The values in the table are computed ones: the Young's modulus and formation energy of 14 crystals of three elements, from WC runs in SIESTA.

| crystal | Young's modulus (GPa) | formation energy (eV/atom) |
|---|---|---|
| Cu3AgI4 (P-43m) | 21.8 | -0.290 |
| Mg5Cd3Se8 (P222) | 41.0 | -0.978 |
| AlAgTe2 (I-42d) | 42.5 | -0.248 |
| MgZnSe2 (Pmn2_1) | 48.8 | -0.927 |
| ZnCdO2 (Pmc2_1) | 56.4 | -1.375 |
| NaSbSe2 (R-3m) | 57.3 | -0.691 |
| Hg2SeS (R-3m) | 72.2 | -0.271 |
| MgZnO2 (Pmn2_1) | 76.4 | -2.144 |
| HfVF6 (Fm-3m) | 78.4 | -3.505 |
| Pb2SeS (R-3m) | 82.7 | -0.625 |
| Mg8SiGe3 (Pm-3m) | 108.8 | -0.273 |
| Ti2CdPb (Pmmm) | 124.6 | 0.008 |
| MgSnN2 (R-3m) | 291.2 | -0.561 |
| MgGeN2 (R-3m) | 355.7 | -0.626 |

The formation energy does not follow the Young's modulus in any clear way across these crystals. The mean Young's modulus is 153.7 GPa among the 6 crystals that contain magnesium and 67.0 GPa among the rest.